Below are the electron affinity, minimum direct gap and ionisation energy of 10 films that contain potassium. These were computed, not measured. We used HSE06@PBE as run in GPAW. We did not relax the structures here. That had been done earlier with PBE.

| crystal | crystal structure | film | electron affinity (eV) | minimum direct gap (eV) | ionisation energy (eV) |
|---|---|---|---|---|---|
| KF(001) | – | 14 Å, K at the surface | 0.674 | 7.112 | 7.8 |
| K2BrCl(110) | P4/mmm | 9.8 Å | 1.291 | 5.716 | 7.0 |
| KBr(001) | rock salt | 6.7 Å | 1.421 | 5.420 | 6.8 |
| Cs2KI3(001) | – | 11 Å, Cs at the surface | 0.981 | 4.677 | 5.7 |
| K2PtF6(10-10) | P-3m1 | 15.3 Å | 2.818 | 4.589 | 7.4 |
| KYS2(11-20) | R-3m | 10.1 Å | 1.923 | 3.218 | 5.1 |
| K2Au2GeSe4(010) | Fddd | 14.0 Å | 3.558 | 2.225 | 5.8 |
| KInTe2(101) | I4/mcm | 8.5 Å | 3.178 | 2.188 | 5.2 |
| KSbS2(001) | C2/c | 8.9 Å | 2.964 | 2.169 | 5.1 |
| KMgAs(100) | P4/nmm | 9.2 Å | 2.409 | 1.536 | 3.9 |

Ionisation energy and minimum direct gap tended to rise together. A higher ionisation energy usually came with a larger minimum direct gap. The tendency failed for K2PtF6(10-10) and KBr(001). K2PtF6(10-10) had a higher ionisation energy (7.4 eV against 6.8 eV). But its minimum direct gap of 4.589 eV was smaller than the 5.420 eV of KBr(001).